## Computed defect formation energy and gap between filled and empty levels for point defects in crystals that contain sulfur

Below are 10 point defects in crystals that contain sulfur with their defect formation energy and gap between filled and empty levels, each calculated with PBEsol using Quantum ESPRESSO.

| crystal | crystal structure | defect | defect formation energy (eV) | gap between filled and empty levels (eV) |
|---|---|---|---|---|
| CdHgSeS | R3m | Hg-on-Cd antisite, cell of 28 atoms | 0.84 | 0.000 |
| SnPb2S3 | P-3m1 | Sn vacancy, cell of 23 atoms | 1.70 | 0.000 |
| PdPtS4 | – | Pd vacancy, sheet, cell of 35 atoms | 2.79 | 0.445 |
| Al2CS | R3m | Al vacancy (3-fold site), cell of 27 atoms | 6.06 | 0.000 |
| Cd2TeS | P3m1 | S vacancy, −0.75% biaxial strain in the (0001) plane, cell of 35 atoms | 2.71 | 0.460 |
| Sb2S3 | – | S vacancy (3-fold site), sheet, cell of 29 atoms | 1.01 | 0.859 |
| Ga2In4Se5S | – | Ga-on-In antisite (site 2 of 4), sheet, cell of 36 atoms | -0.15 | 1.666 |
| LiYS2 | R-3m | Y interstitial, cell of 29 atoms | -0.89 | 0.000 |
| TiCdSb2S6 | R3 | Sb vacancy (site 2 of 2), cell of 29 atoms | 2.20 | 0.000 |
| SnS2 | – | S vacancy, sheet, cell of 35 atoms | 1.14 | 0.661 |

The gap between filled and empty levels and the defect formation energy do not show any clear connection across these crystals. The defects are neutral, and their energies are for atoms exchanged with the pure elements.